Minimum direct gaps computed for crystals of space group P3m1

The minimum direct gaps given below for 13 crystals of space group P3m1 come from calculations with HSE06 in PySCF 2.15.1. We took structures that had already been relaxed with r2SCAN+D3(BJ). The mean atomic mass listed in the table is taken from the formula rather than from the calculations.

```
crystal    mean atomic mass (u)  minimum direct gap (eV)
Al4Se3S                    47.1                    3.018
HfSnS4                     70.9                    2.655
ZrSnS4                     56.4                    2.502
Ga3InS4                    56.5                    2.112
Hf2Se3S                   104.3                    2.032
GeSeS                      61.2                    1.445
Ga3InSe4                   80.0                    1.351
TiSnS4                     49.1                    1.332
GaIn3Se3S                  85.4                    1.164
GeSnSe3S                   76.7                    1.143
Ga3InTe4                  104.3                    1.007
GaIn3Se4                   91.3                    0.969
GaIn3Te4                  115.6                    0.714
```

The minimum direct gap is largest for Al4Se3S (3.018 eV) and smallest for GaIn3Te4 (0.714 eV). The minimum direct gap and the mean atomic mass broadly move in opposite directions: a larger minimum direct gap usually comes with a lower mean atomic mass. A counterexample is Hf2Se3S, whose minimum direct gap (2.032 eV) is larger than that of GeSnSe3S (1.143 eV) but whose mean atomic mass (104.3 u) is higher than the value for GeSnSe3S (76.7 u).